# Crystals of space group P4/mmm: net spin moment per atom and formation energy

This brief covers 7 crystals of space group P4/mmm. For each, it gives net spin moment per atom and formation energy. The values come from r2SCAN calculations run in VASP.

| crystal | net moment per atom (μB) | formation energy (eV/atom) |
|---|---|---|
| MnFePd6 | 1.182 | -0.273 |
| Al2CoAg | 0.151 | -0.312 |
| FeNi6Sn | 0.710 | -0.117 |
| CrW2O9 | 0.000 | -1.873 |
| MnAl2 | 0.614 | -0.160 |
| MnNi6Pd | 1.037 | -0.075 |
| KLaRu2O6 | 0.401 | -1.992 |

No crystal here exceeds MnNi6Pd in formation energy, at -0.075 eV/atom. None falls below KLaRu2O6, at -1.992 eV/atom. Sorting by net spin moment per atom roughly sorts by formation energy too. The crystals with a larger net spin moment per atom mostly show a higher formation energy.

Compare MnFePd6 with FeNi6Sn. The net spin moment per atom of MnFePd6 is larger, at 1.182 μB against 0.710 μB. The formation energy of MnFePd6 is lower, at -0.273 eV/atom against -0.117 eV/atom. This breaks the trend. Mean formation energy: -0.169 eV/atom for the 3 crystals that contain manganese, -1.073 eV/atom for all others.